### Calculated minimum direct gap, ionisation energy, surface energy and electron affinity of films with (010) faces that contain phosphorus

For 11 films with (010) faces that contain phosphorus, the minimum direct gap, ionisation energy, surface energy and electron affinity were calculated with PBEsol. The calculations were run in Quantum ESPRESSO 7.5, and the results are collected in the table below.

| crystal | crystal structure | film | minimum direct gap (eV) | ionisation energy (eV) | surface energy (J/m²) | electron affinity (eV) |
|---|---|---|---|---|---|---|
| In3SbP2(010) | Imm2 | 12.9 Å | 0.453 | 4.6 | 0.7 | 4.154 |
| Al2GaIn3As3P3(010) | Cm | 6.1 Å | 0.667 | 5.2 | 0.8 | 4.789 |
| GaInAsP(010) | Pm | 6.1 Å | 0.596 | 5.2 | 0.7 | 4.628 |
| Ga2InAsP2(010) | Cm | 6.0 Å | 0.867 | 5.2 | 0.8 | 4.842 |
| Ga5SbAs2P2(010) | Cm | 4.0 Å | 1.666 | 5.3 | 0.6 | 3.720 |
| Ga2InP3(010) | Imm2 | 17.7 Å | 1.342 | 5.3 | 0.8 | 4.476 |
| Al2GaInSb2P2(010) | Cm | 4.1 Å | 1.616 | 5.4 | 0.4 | 3.745 |
| Al3Ga2As3P2(010) | Cm | 5.9 Å | 0.641 | 5.4 | 0.9 | 5.103 |
| Al2GaP3(010) | Imm2 | 5.8 Å | 0.648 | 5.5 | 1.1 | 5.089 |
| AgPS3(010) | C2/m | 6.7 Å | 1.859 | 5.7 | 0.2 | 3.925 |
| AlGaPN(010) | Cm | 3.5 Å | 2.827 | 5.8 | 0.7 | 3.175 |

Crystals with a larger electron affinity tend to have a higher surface energy as well. AgPS3(010) and AlGaPN(010) run against this tendency. AgPS3(010) has the larger electron affinity (3.925 eV against 3.175 eV), yet its surface energy is lower (0.2 J/m² against 0.7 J/m²). The surface energy ranges from 0.2 J/m² for AgPS3(010) to 1.1 J/m² for Al2GaP3(010).